Here we compare 9 antimony-doped crystals in terms of their substitution energy, change in volume per atom and maximum gap near the Fermi level. The values were computed with PBEsol, using VASP.

```
crystal     crystal structure                      defect  substitution energy (eV)  change in volume (%)  max. gap near the Fermi level (eV)
Si5Sn                   I-4m2  Sb-doped, cell of 30 atoms                     0.452                  −0.3                                0.27
Al4Ga2As5P                 Cm  Sb-doped, cell of 36 atoms                     0.880                   1.4                                0.87
ZnSiAs2                 I-42d  Sb-doped, cell of 32 atoms                     1.443                   2.6                                0.39
GeCS4                     I-4  Sb-doped, cell of 30 atoms                     1.474                   2.6                                0.73
SnS2                    I-42d  Sb-doped, cell of 30 atoms                     1.547                   0.9                                0.98
ZnHgS2                    R3m  Sb-doped, cell of 28 atoms                     2.522                   3.2                                0.68
Si3Ge3N8                   C2  Sb-doped, cell of 28 atoms                     3.395                   3.6                                1.63
CsMo3S3                P6_3/m  Sb-doped, cell of 28 atoms                     3.573                   2.7                                0.48
SrSiO3       cubic perovskite  Sb-doped, cell of 40 atoms                     5.605                   6.0                                2.08
```

Crystals with a higher substitution energy mostly show a larger change in volume per atom too, even if a few do not follow this pattern. A counterexample is provided by Sb-doped SnS2 and Sb-doped ZnSiAs2. With a substitution energy of 1.547 eV, Sb-doped SnS2 lies above Sb-doped ZnSiAs2 at 1.443 eV, but its change in volume per atom, at 0.9 %, is smaller than the 2.6 % found for Sb-doped ZnSiAs2. The substitution energy is highest for Sb-doped SrSiO3 (5.605 eV) and lowest for Sb-doped Si5Sn (0.452 eV).